### Results for films with (11-20) faces: minimum direct gap, ionisation energy and electron affinity

This page collects calculated minimum direct gap, ionisation energy and electron affinity for 11 films with (11-20) faces. The calculations used WC as implemented in GPAW 26.7.0. All calculations start from structures relaxed with PBEsol.

```
crystal,crystal structure,film,minimum direct gap (eV),ionisation energy (eV),electron affinity (eV)
BaCaS2(11-20),R-3m,6.3 Å,1.4,3.7,2.3
LiCuBrCl(11-20),P3m1,7.8 Å,2.2,4.7,2.5
ZnSe(11-20),wurtzite,4.0 Å,3.0,6.0,3.0
MgZnSe2(11-20),R3m,6.1 Å,2.3,5.9,3.5
MgCdSe2(11-20),R3m,4.3 Å,2.4,6.1,3.6
Al2GaP3(11-20),P3m1,3.9 Å,2.2,5.9,3.8
AlGaPN(11-20),P3m1,8.6 Å,1.1,5.0,3.9
InTlS2(11-20),R-3m,5.8 Å,0.8,4.7,3.9
AlGaInP3(11-20),P3m1,7.9 Å,1.5,5.4,4.1
AlSb(11-20),wurtzite,6.5 Å,0.9,4.9,4.4
Al2SbP(11-20),R3m,10.3 Å,0.8,4.9,4.5
```

The minimum direct gap mostly follows the ionisation energy. A crystal whose ionisation energy is higher usually also has a larger minimum direct gap. AlGaPN(11-20) and LiCuBrCl(11-20) break the pattern. AlGaPN(11-20) has the higher ionisation energy, 5.0 eV to 4.7 eV, but its minimum direct gap is smaller, 1.1 eV to 2.2 eV. The same happens for Al2SbP(11-20) compared with BaCaS2(11-20). With 4.9 eV against 3.7 eV, Al2SbP(11-20) has the higher ionisation energy of the two, while its minimum direct gap (0.8 eV) is smaller than that of BaCaS2(11-20) (1.4 eV).